The density and minimum optical phonon frequency tabulated here were calculated for 13 crystals that contain barium. The calculations used MACE-MPA-0 and were run in MACE.

```
crystal,density (g/cm³),min. optical phonon at Γ (cm⁻¹)
BaCa2P2 (Cmc2_1),3.19,54.4
Ba3SrCl4O2 (Cm),3.78,-51.3
Ba3Ni (Cmmm),3.90,44.4
BaSrSn2S6 (Imm2),4.28,-69.1
BaSiSO6 (F-43m),4.88,-395.7
Ba3GeTe4 (Pm-3m),5.08,-145.0
BaSc2SnO6 (R32),5.22,-168.4
KBaFe4As4 (C2/m),5.97,76.7
Ba2ZnMoO6 (Fm-3m),6.34,94.7
Ba2CaWO6 (Fm-3m),6.38,-90.0
BaSrHfSnO6 (P4/mmm),7.14,40.4
BaSr2Hf3O9 (P-3m1),7.61,-111.6
BaHf3O6 (P4/mmm),8.93,-229.8
```

At 94.7 cm⁻¹, the minimum optical phonon frequency of Ba2ZnMoO6 exceeds that of every other entry, and at -395.7 cm⁻¹, the minimum optical phonon frequency of BaSiSO6 is below all the rest. In this table the density and the minimum optical phonon frequency vary without any obvious connection to one another.

The phonon frequencies are tabulated with imaginary modes given a negative sign. A structure with one or more of these is not stable in this form.